# Table: bulk modulus, Young's modulus and minimum optical phonon frequency of crystals that contain zirconium

The following 16 crystals that contain zirconium were calculated with MACE-MPA-0 in MACE 0.3.16. The table gives their bulk modulus, Young's modulus and minimum optical phonon frequency.

```
crystal               bulk modulus (GPa)  Young's modulus (GPa)  min. optical phonon at Γ (cm⁻¹)
ZrHfC2 (P4/mmm)                      280                    476                           175.97
ZrHf4PC4 (R3m)                       235                    364                            70.78
ZrHfVN3 (Imm2)                       242                    318                           107.27
ZrHfTaO6 (P3m1)                      266                    247                            71.80
Ba3ZrHf2O9 (Cmmm)                    156                    232                            76.60
Zr3HfO8 (R-3m)                       235                    232                            77.16
Zr3Mo2Si3 (P6_3/mcm)                 173                    207                            85.54
YbZrSi2 (Amm2)                        91                    148                           123.50
CaZrP2 (R-3m)                         77                    134                           135.08
ZrZn2 (cubic Laves)                   97                    130                            92.84
ZrSiN2O (Cm)                          87                    128                           126.79
Zr2Ni2SiGe3 (Pm)                     118                    119                            64.85
Zr2InSi (P6_3/mmc)                    96                    112                            61.73
Zr2V3Mn (R-3m)                       137                    111                           124.38
Zr2ZnPt (P4mm)                       126                    106                            91.16
ZrPd3Si2Ge2 (Pm)                     104                     78                            72.30
```

ZrHfC2 shows the highest bulk modulus in the table (280 GPa). The lowest bulk modulus belongs to CaZrP2 (77 GPa). Ranked by Young's modulus, the crystals largely follow the same ranking in bulk modulus, but the match is not exact.

YbZrSi2 is an exception to this: its Young's modulus is higher than that of Zr2V3Mn (148 GPa against 111 GPa), yet its bulk modulus is lower (91 GPa against 137 GPa). A mean bulk modulus of 236 GPa is found for the 6 crystals that contain hafnium. The other crystals average 111 GPa.